This table summarises the volume per atom and density of 8 crystals of space group P4/mmm. The values are not measured but were calculated with SevenNet-l3i5 in SevenNet 0.13.0. Unlike the other quantities, the mean atomic mass is not calculated but derived from the chemical formula.

```
crystal     mean atomic mass (u)  volume per atom (Å³)  density (g/cm³)
BaRu2PbO6                     64                  13.0            8.178
V2MnCo                        54                  12.0            7.481
Sr3Fe2CuO6                    45                  14.0            5.260
CoWSi4                        59                  14.5            6.776
ZrNbN2                        53                  11.6            7.582
Sr2ScNbO6                     41                  13.8            4.925
Fe3Ni2                        57                  11.4            8.287
SrCaPb2O6                     64                  15.6            6.795
```

In general, the volume per atom decreases as the density increases, although the correspondence is not strict. SrCaPb2O6 departs from this trend. Its density is higher than that of Sr2ScNbO6 (6.795 g/cm³ against 4.925 g/cm³), yet its volume per atom is larger (15.6 Å³ against 13.8 Å³). The atoms of SrCaPb2O6 are heavier on average than those of Sr2ScNbO6, at 64 u compared with 41 u. Because density equals the mean atomic mass divided by the volume per atom, this is sufficient to make SrCaPb2O6 the denser of the two, even though its volume per atom is larger.